Calculated distance to the site's neighbours and change in volume per atom of point defects in crystals that contain germanium

In what follows, 13 point defects in crystals that contain germanium are compared by their distance to the site's neighbours and change in volume per atom, all calculated with PET-OMat-S in UPET.

```
crystal     crystal structure                      defect  mean distance to neighbours (Å)  change in volume (%)
BaSrZn2Ge2              P-6m2   Y-doped, cell of 24 atoms                           3.4127                 -3.90
SiGeSn                   P3m1                     12.5% B                           2.2116                 -3.58
Si4Ge7Sn3                 R3m                     4.76% C                           2.1735                 -3.07
Mg4SiGe                P4/mmm  Cu-doped, cell of 24 atoms                           2.7067                 -1.93
Ge3Sn2                     Cm                    12.5% In                           2.7817                 -0.36
Si4GeSn3                P-43m  As-doped, cell of 32 atoms                           2.5149                  0.29
Si5Ge3Sn2                 R3m                    6.67% Mn                           2.4763                  0.39
Si2Ge2Sn                  R3m  Al-doped, cell of 30 atoms                           2.5698                  0.52
Si4GeSnC4                  Cm   B-doped, cell of 30 atoms                           2.0083                  1.27
GeO2                 P4_2/mnm  Ga-doped, cell of 24 atoms                           1.9765                  1.27
MgZnGe2O6                  R3  Bi-doped, cell of 40 atoms                           2.2584                  3.79
SiGe3                   P-6m2                      25% Sb                           2.7098                  5.40
Si6GeC5                    Cm                    16.7% Sb                           2.2934                  9.03
```

With 9.03 %, Si6GeC5 with 16.7% Sb has the largest change in volume per atom in the table, and Y-doped BaSrZn2Ge2 has the smallest, at -3.90 %. Across these crystals, the change in volume per atom does not follow the distance to the site's neighbours in any evident way. Cu-doped Mg4SiGe and SiGe3 with 25% Sb have nearly the same distance to the site's neighbours (2.7067 Å and 2.7098 Å) but clearly different changes in volume per atom (-1.93 % and 5.40 %).